We report the calculated band gap and formation energy of 8 crystals of space group P-4m2. All values come from PBE+D3(BJ) runs in GPAW 26.7.0.

\begin{tabular}{lrr}
\hline
crystal & band gap (eV) & formation energy (eV/atom) \\
\hline
Cu2NF & 0.000 & -0.056 \\
CuHgCl4 & 0.000 & -0.581 \\
LiAlI4 & 0.172 & -0.892 \\
Al2SbP & 0.630 & -0.267 \\
LiAlBr4 & 0.710 & -1.183 \\
Al3InAs2P2 & 1.296 & -0.412 \\
MgHgI4 & 1.805 & -0.947 \\
LiAlCl4 & 1.808 & -1.446 \\
\hline
\end{tabular}

The band gap drops steadily as one element descends its group: LiAlCl4 1.808 eV, LiAlBr4 0.710 eV, LiAlI4 0.172 eV. A higher formation energy mostly goes with a smaller band gap. Compared with CuHgCl4, Al2SbP has a higher formation energy, -0.267 eV/atom against -0.581 eV/atom, and nevertheless a larger band gap, 0.630 eV against 0.000 eV. The comparison of Al3InAs2P2 with LiAlI4 shows the same kind of deviation, as Al3InAs2P2 has a higher formation energy, -0.412 eV/atom compared with -0.892 eV/atom, and nevertheless a larger band gap, 1.296 eV compared with 0.172 eV.

Band gaps calculated with PBE+D3(BJ) are usually smaller than measured values.